Calculations with r2SCAN in the unnamed plane-wave code gave c-axis product of resistivity and mean free path and basal-plane phonon-limited resistivity at 300 K for 8 crystals of three elements. The table collects the results. The mean atomic mass is not a calculated result. It follows from the formula.

| crystal | structure | c-axis product of resistivity and mean free path (×10⁻¹⁶ Ω m²) | mean atomic mass (u) | basal-plane phonon-limited resistivity at 300 K (μΩ cm) |
|---|---|---|---|---|
| Ti2AlN | R3m | 19.3 | 34 | 14.73 |
| Sc2SeS | R-3m | 34.9 | 50 | 37.99 |
| Y3Zn2Pd | P4/mmm | 21.2 | 84 | 30.46 |
| Hf2AlC | R-3m | 65.9 | 99 | 12.78 |
| InCuSn | R-3m | 10.9 | 99 | 8.62 |
| Hf2GaC | R-3m | 40.5 | 110 | 13.60 |
| Hf2InC | R-3m | 70.2 | 121 | 9.17 |
| PdPtTe4 | P-3m1 | 18.3 | 135 | 26.78 |

The c-axis product of resistivity and mean free path is largest for Hf2InC (70.2 ×10⁻¹⁶ Ω m²). It is smallest for InCuSn (10.9 ×10⁻¹⁶ Ω m²). No clear link between the mean atomic mass and the c-axis product of resistivity and mean free path appears in these data. Split the table by whether the crystals contain carbon. The 3 that do have a mean c-axis product of resistivity and mean free path of 58.9 ×10⁻¹⁶ Ω m². The others have a mean of 20.9 ×10⁻¹⁶ Ω m².